For 9 crystals of space group P3m1 I ran PET-MAD-S 1.6 calculations in UPET. The table shows the resulting volume per atom and transverse speed of sound.

```
crystal     volume per atom (Å³)  transverse speed of sound (km/s)
TiNb2MoN4                  10.38                             4.854
TaWSiC                     13.07                             3.335
ZrWC                       14.28                             2.276
Al5GeSn2                   22.38                             1.802
Ge5SnTeSe5                 25.23                             1.924
MgCdHgSe3                  28.32                             1.656
Ga5In3Sb8                  31.20                             2.157
GeSnPb2                    35.33                             1.482
SiSn2Pb5                   37.14                             1.378
```

The volume per atom and the transverse speed of sound run against each other fairly well: a larger volume per atom mostly means a lower transverse speed of sound, with some exceptions. One case that doesn't fit is Ga5In3Sb8 compared with Al5GeSn2. The volume per atom of Ga5In3Sb8 is 31.20 Å³ and that of Al5GeSn2 is 22.38 Å³, but the transverse speed of sound of Ga5In3Sb8 (2.157 km/s) is higher than the 1.802 km/s of Al5GeSn2. SiSn2Pb5 has the largest volume per atom in the table at 37.14 Å³, and TiNb2MoN4 has the smallest volume per atom at 10.38 Å³. Taking only the 4 crystals that contain tin, the average volume per atom is 30.02 Å³. The remaining crystals average 19.45 Å³.